## Computed gap between filled and empty levels and maximum shift of a host atom of point defects in crystals that contain sulfur

Tblite 0.8.0 calculations at the GFN1-xTB level provide the gap between filled and empty levels and maximum shift of a host atom listed here for 18 point defects in crystals that contain sulfur.

```
crystal     crystal structure                                                                                       defect  gap between filled and empty levels (eV)  max. shift of a host atom (Å)
WMoS4                   P-6m2                                                             W interstitial, cell of 25 atoms                                     0.000                          2.847
Mo2SeS3                 P-3m1                                                            Se interstitial, cell of 37 atoms                                     0.191                          1.361
WS2                  P6_3/mmc                                                            Li interstitial, cell of 25 atoms                                     0.000                          0.953
W2Mo2Se5S3               P3m1                                            S-on-Mo antisite (next to 6 Se), cell of 36 atoms                                     0.000                          0.538
W4Se5S3                    Pm                                                    W vacancy (site 2 of 4), cell of 23 atoms                                     0.000                          0.483
PtS                  P4_2/mmc                     Cu interstitial, −1% biaxial strain in the (001) plane, cell of 33 atoms                                     0.000                          0.321
ZrS2                CdI2 type                  Cu interstitial, −4.5% biaxial strain in the (0001) plane, cell of 28 atoms                                     0.000                          0.312
WMoSe2S2                P-6m2                                                             F interstitial, cell of 25 atoms                                     0.000                          0.257
MoSeS                   P-6m2  Se-on-Mo antisite (next to 6 S), +0.8% biaxial strain in the (0001) plane, cell of 24 atoms                                     0.000                          0.158
W4Se7S                   P3m1                                                             H interstitial, cell of 37 atoms                                     0.000                          0.075
Mo3Se2S4                    –                                                    S-on-Se antisite, sheet, cell of 36 atoms                                     1.272                          0.044
WSeS                        –                                                    S-on-Se antisite, sheet, cell of 36 atoms                                     2.086                          0.038
W3MoSe7S                 P3m1                                             S-on-Se antisite (site 7 of 7), cell of 36 atoms                                     1.217                          0.036
WMoSe3S                    Cm                                    W-on-Mo antisite (next to 3 S and 3 Se), cell of 24 atoms                                     1.369                          0.036
W3MoSe6S2                P3m1                                             Mo-on-W antisite (site 3 of 3), cell of 36 atoms                                     0.728                          0.031
W2Mo2SeS7                  Pm                                             Se-on-S antisite (site 6 of 7), cell of 24 atoms                                     1.406                          0.026
W2Se3S                   P3m1                                                           Se-on-S antisite, cell of 24 atoms                                     1.322                          0.023
W4SeS7                     Pm                                             Se-on-S antisite (site 5 of 7), cell of 24 atoms                                     1.682                          0.019
```

Maximum shift of a host atom ranges from 0.019 Å for the Se-on-S antisite in W4SeS7 to 2.847 Å for the W interstitial in WMoS4. As a rule, a larger gap between filled and empty levels goes with a smaller maximum shift of a host atom in this table, though not in every case. One exception is the Se interstitial in Mo2SeS3: its gap between filled and empty levels is larger than that of the Cu interstitial in ZrS2 (0.191 eV against 0.000 eV), yet its maximum shift of a host atom is larger (1.361 Å against 0.312 Å). Maximum shift of a host atom averages 0.223 Å among the 14 crystals that contain selenium and 1.108 Å among the others.